Computed effective electron mass and minimum direct gap for crystals of three elements

For 17 crystals of three elements, the effective electron mass and minimum direct gap come from calculations with TASK in GPAW. The table collects them. Before these calculations, the structures had been relaxed with r2SCAN. The calculations do not give the mean atomic mass. It is derived from the formula of each crystal.

```
crystal,electron mass (mₑ),mean atomic mass (u),minimum direct gap (eV)
Sc3C2I (P-3m1),0.58,48,1.29
Sc3C2Cl (P-3m1),0.53,32,1.14
Be4Te3Se (P-4m2),0.36,62,3.07
Sr3SiO (Pm-3m),0.13,61,0.66
In2BN3 (P6_3mc),0.14,47,1.07
SrAl2P2 (P6_3/mmc),0.41,41,2.34
Al2BN3 (P6_3mc),0.46,18,5.82
LiCdSb (P6_3mc),0.07,80,0.97
MgGeN2 (R-3m),0.44,31,4.36
TaRuBi (half-Heusler),0.21,164,1.39
HfGeO4 (Cmmm),0.39,53,2.98
Sc3C2F (P-3m1),0.50,30,1.09
SiGe3O8 (Cmmm),0.34,31,3.94
NaBiSe2 (R-3m),0.25,97,2.28
Al2SbAs (Pmn2_1),0.33,63,1.81
CaCo2O4 (spinel),1.79,32,1.85
SnSiO4 (P2_1/c),0.36,35,3.90
```

As a tendency, the mean atomic mass is lower in crystals whose effective electron mass is larger. Sc3C2I and SiGe3O8 break the tendency. With 0.58 mₑ, Sc3C2I has a larger effective electron mass than SiGe3O8, which has 0.34 mₑ. Yet the mean atomic mass of Sc3C2I, 48 u, is higher than that of SiGe3O8, 31 u. Likewise, Be4Te3Se and In2BN3 run against the tendency. For Be4Te3Se, the effective electron mass is 0.36 mₑ and the mean atomic mass is 62 u. For In2BN3, the values are 0.14 mₑ and 47 u. So Be4Te3Se has the larger effective electron mass but the higher mean atomic mass. The largest effective electron mass belongs to CaCo2O4, at 1.79 mₑ. The smallest belongs to LiCdSb, at 0.07 mₑ.